Calculations with PET-MAD-S 1.6 in UPET provide the volume per atom and density of 8 crystals of space group R-3m, which are set out in the table below. It should be kept in mind that the mean atomic mass is determined by the formula and is not an outcome of the calculations.

```
crystal    volume per atom (Å³)  density (g/cm³)  mean atomic mass (u)
NiCu                     10.803            9.395                 61.12
Zn2Cu3                   12.446            8.576                 64.28
RbScO2                   14.701            4.587                 40.61
NiRuGe4                  16.001            7.788                 75.05
Na4TlBrF4                16.401            4.579                 45.22
CdSnAs2                  22.663            6.979                 95.24
NaSn2As2                 25.622            5.318                 82.05
PbSnS2                   25.780            6.281                 97.51
```

Looking across the table, the volume per atom is mostly larger where the mean atomic mass is higher, even if this does not hold for every pair of crystals. The comparison between NiCu and RbScO2 does not fit this picture. The mean atomic mass of NiCu is 61.12 u, higher than the 40.61 u of RbScO2, but the volume per atom of NiCu is smaller, at 10.803 Å³ compared with 14.701 Å³. A further exception is found for Zn2Cu3 and Na4TlBrF4. Of the two, Zn2Cu3 has the higher mean atomic mass (64.28 u against 45.22 u), yet its volume per atom of 12.446 Å³ is smaller than the 16.401 Å³ of Na4TlBrF4. The 3 crystals that contain tin have a mean volume per atom of 24.688 Å³, while the remaining ones have a mean of 14.070 Å³. The largest volume per atom in the table is found for PbSnS2, namely 25.780 Å³, and the smallest for NiCu, namely 10.803 Å³.